# Bulk modulus, Debye temperature, Poisson's ratio and Young's modulus of crystals of space group R3m, computed values

The table below lists the bulk modulus, Debye temperature, Poisson's ratio and Young's modulus of 9 crystals of space group R3m, all calculated with PET-OMat-S in UPET 0.3.1.

```
crystal     bulk modulus (GPa)  elastic Debye temperature (K)  Poisson's ratio  Young's modulus (GPa)
Al3GaInP5                75.55                            437             0.26                 109.67
ZnAlSbTe                 45.66                            248             0.26                  64.61
MgGeN2                  125.21                            584             0.26                 176.94
Al4CdAs4Te               59.10                            306             0.28                  79.20
AlGaIn3Sb5               38.95                            199             0.29                  49.91
BaZrPCl                  42.88                            229             0.30                  51.00
Th2GdFe9                 91.84                            238             0.35                  84.98
Cd8TeSe4S3               45.36                            185             0.35                  40.09
InAuTeSe                 37.05                            123             0.39                  24.96
```

There is a general tendency for the Young's modulus to be higher in crystals whose Debye temperature is higher. The tendency does not hold for every pair. ZnAlSbTe has the higher Debye temperature (248 K against 238 K for Th2GdFe9), yet its Young's modulus of 64.61 GPa is lower than that of Th2GdFe9, at 84.98 GPa. Taken separately, the 4 crystals that contain tellurium average 216 K in Debye temperature, and the rest average 337 K. The Debye temperature ranges from 123 K for InAuTeSe up to 584 K for MgGeN2.

Whether every crystal listed here can be made is not something these calculations reveal, and some are known only as computed structures.